Effective hole mass, effective electron mass and minimum direct gap across crystals that contain oxygen

Here are effective hole mass, effective electron mass and minimum direct gap for 6 crystals that contain oxygen. All values come from PBE calculations run in SIESTA. The crystal structures were relaxed beforehand with LDA.

| crystal | structure | hole mass (mₑ) | electron mass (mₑ) | minimum direct gap (eV) |
|---|---|---|---|---|
| ScNbSiGeO8 | I-4m2 | 2.857 | 2.250 | 3.456 |
| Ta2O5 | Pmm2 | 1.852 | 0.568 | 2.643 |
| NaLiTaVO6 | R3 | 2.580 | 2.424 | 2.275 |
| LaSc2BiO6 | P-3m1 | 1.507 | 0.526 | 2.239 |
| Sr2NbGaO6 | P4/mmm | 1.287 | 0.403 | 1.468 |
| Ba2ScTaO6 | P4/mmm | 1.562 | 0.425 | 1.178 |

The effective hole mass runs from 1.287 mₑ for Sr2NbGaO6 up to 2.857 mₑ for ScNbSiGeO8. There is a general tendency for a larger effective electron mass to come with a larger effective hole mass. NaLiTaVO6 and ScNbSiGeO8 don't fit this. The effective electron mass of NaLiTaVO6 is larger (2.424 mₑ vs. 2.250 mₑ), but its effective hole mass of 2.580 mₑ is smaller than the 2.857 mₑ of ScNbSiGeO8.